### Crystals of space group P-3m1, calculated densities of states near the Fermi level

Calculated values (PBE, CP2K 2026.2) of the densities of states near the Fermi level for 12 crystals of space group P-3m1 follow. Before these calculations, each structure was relaxed with r2SCAN. The mean atomic mass column follows directly from each formula.

```
crystal   mean atomic mass (u)  DOS within 0.2 eV of the Fermi level (states/eV per atom)
ZrTa2C3                     82                                                       0.29
TaNb2N3                     68                                                       0.44
Hf2NbCN2                    82                                                       0.30
ZrNb2N3                     53                                                       0.43
Ta2NbC3                     82                                                       0.32
Hf2MoN3                     82                                                       0.45
Ta2VC3                      75                                                       0.41
TiTa2C3                     74                                                       0.31
PtRu4                      120                                                       0.95
InPd                       111                                                       0.43
Hf2TiCN2                    74                                                       0.34
ZnCu2O3                     40                                                       0.69
```

No clear link between mean atomic mass and density of states near the Fermi level appears here. The highest density of states near the Fermi level in the table belongs to PtRu4 (0.95 states/eV per atom), the lowest to ZrTa2C3 (0.29 states/eV per atom).